Values of mean nearest-neighbour distance and surface energy in films that contain tungsten

The mean nearest-neighbour distance and surface energy in this table rest on calculations with PET-OMat-S in UPET and cover 11 films that contain tungsten.

| crystal | crystal structure | film | mean nearest-neighbour distance (Å) | surface energy (J/m²) |
|---|---|---|---|---|
| ZrWTe8(100) | P422 | 6.6 Å | 2.8552 | 0.075 |
| TiCu2AgW(110) | I4mm | 3.8 Å | 2.5604 | 1.589 |
| NbCrW2P2(110) | P4mm | 6.8 Å | 2.4289 | 1.711 |
| WMoSi3Ge(010) | Amm2 | 6.8 Å | 2.5765 | 1.858 |
| WP(110) | I4_1md | 5.7 Å | 2.4038 | 1.912 |
| NbWMoSi6(100) | Fmm2 | 6.8 Å | 2.5741 | 1.960 |
| TaWMoP3(010) | Amm2 | 4.9 Å | 2.4356 | 2.104 |
| TaWMo(010) | Fmm2 | 6.9 Å | 2.7278 | 2.833 |
| ReW2(001) | Fmmm | 13.2 Å | 2.6783 | 3.149 |
| W5Mo2(110) | C2/m | 8.6 Å | 2.6294 | 3.345 |
| W3Mo2(100) | C2/m | 6.5 Å | 2.6002 | 3.453 |

The mean nearest-neighbour distance and the surface energy show no clear relation in this table.